Density of states near the Fermi level and volume per atom of crystals that contain silicon

optB86b-vdW calculations in VASP gave the density of states near the Fermi level and volume per atom listed here for 14 crystals that contain silicon. The mean atomic mass is not a calculated result but follows from the formula.

| crystal | mean atomic mass (u) | DOS within 0.2 eV of the Fermi level (states/eV per atom) | volume per atom (Å³) |
|---|---|---|---|
| SiPb (NiAs type) | 117.64 | 0.582 | 25.11 |
| Sc2Si (P-62m) | 39.33 | 1.330 | 19.85 |
| SiGe2C (P-4m2) | 46.34 | 0.063 | 16.58 |
| Pt2SiGe (P2_1/m) | 122.72 | 0.256 | 16.03 |
| Ti2Si (P-62m) | 41.27 | 0.602 | 15.58 |
| Pd2Si (antifluorite) | 80.31 | 0.596 | 15.42 |
| Pt3IrSi4 (Pm) | 111.22 | 0.241 | 14.97 |
| CdSiN2 (P-6m2) | 42.13 | 0.510 | 14.57 |
| Ti3Co3Si2Sn (P-62m) | 55.03 | 0.765 | 13.96 |
| NiSi (rock salt) | 43.39 | 0.579 | 13.19 |
| Ti3Co3Si2Ge (P-62m) | 49.91 | 0.760 | 13.09 |
| Co2SiGe (P2_1/m) | 54.65 | 0.604 | 12.35 |
| CoSi (Pnma) | 43.51 | 0.592 | 11.53 |
| CuSiN2 (P-6m2) | 29.91 | 0.266 | 10.83 |

Sorting by mean atomic mass gives no clear order in density of states near the Fermi level. Of all entries, Sc2Si has the highest density of states near the Fermi level, at 1.330 states/eV per atom, while SiGe2C has the lowest, at 0.063 states/eV per atom.